For 10 crystals of space group Pmm2, the maximum atomic spin moment and degree of spin polarisation near the Fermi level were calculated with LDA using SIESTA, and the results are collected below. The geometries come from a prior relaxation with PBE. The mean atomic mass was obtained from the formula of each crystal, not calculated.

| crystal | max. spin moment of an atom (μB) | mean atomic mass (u) | degree of spin polarisation (%) |
|---|---|---|---|
| Co7W | 1.554 | 75 | 23.34 |
| CoAgAu2 | 1.764 | 140 | 72.70 |
| MnCo2Ni | 1.952 | 58 | 21.43 |
| FeCo7 | 2.375 | 59 | 52.48 |
| MnCo2Pt | 2.858 | 92 | 11.20 |
| Fe2Ni3Pd2Ir | 3.096 | 87 | 33.32 |
| Fe2Ni3Pd2Pt | 3.149 | 87 | 59.72 |
| MnFe2Au | 3.409 | 91 | 43.88 |
| MnAuIr2 | 3.462 | 159 | 1.34 |
| MnFe2Ni3Pd2 | 3.610 | 69 | 64.49 |

CoAgAu2 has the highest degree of spin polarisation near the Fermi level (72.70 %) and MnAuIr2 the lowest degree of spin polarisation near the Fermi level (1.34 %). The values of mean atomic mass scatter without a clear dependence on degree of spin polarisation near the Fermi level.